Elastic constant C11, volume per atom, transverse speed of sound and longitudinal speed of sound for crystals that contain zinc

Here are elastic constant C11, volume per atom, transverse speed of sound and longitudinal speed of sound for 9 crystals that contain zinc. The calculations used PET-MAD-S 1.6 and were carried out in UPET.

```
crystal          structure  C11 (GPa)  volume per atom (Å³)  transverse speed of sound (km/s)  longitudinal speed of sound (km/s)
ZrZn3                Fm-3m      123.4                 15.98                               1.8                               4.072
Zn2Pt         antifluorite      127.2                 17.37                               1.0                               3.500
MgZn5Se3S3            P3m1      106.0                 21.68                               2.6                               4.850
Zn3Cd2SeS4             R3m       99.3                 22.45                               2.2                               4.529
ZnSnAs2               P3m1      105.6                 25.46                               2.4                               4.192
Th2Zn               I4/mcm      100.3                 26.70                               1.5                               3.032
Zn5HgTe4Se2           P3m1       77.3                 27.64                               1.9                               3.614
Zn3Hg3Te4Se2          P3m1       67.7                 29.88                               1.6                               3.171
Rb4ZnP2               R-3m       25.6                 38.29                               1.5                               2.944
```

The volume per atom ranges from 15.98 Å³ for ZrZn3 to 38.29 Å³ for Rb4ZnP2. Where the volume per atom is larger, the elastic constant C11 is usually lower. Zn2Pt and ZrZn3 run against this tendency. The volume per atom of Zn2Pt is larger, at 17.37 Å³ against 15.98 Å³. Yet its elastic constant C11 is higher, at 127.2 GPa against 123.4 GPa.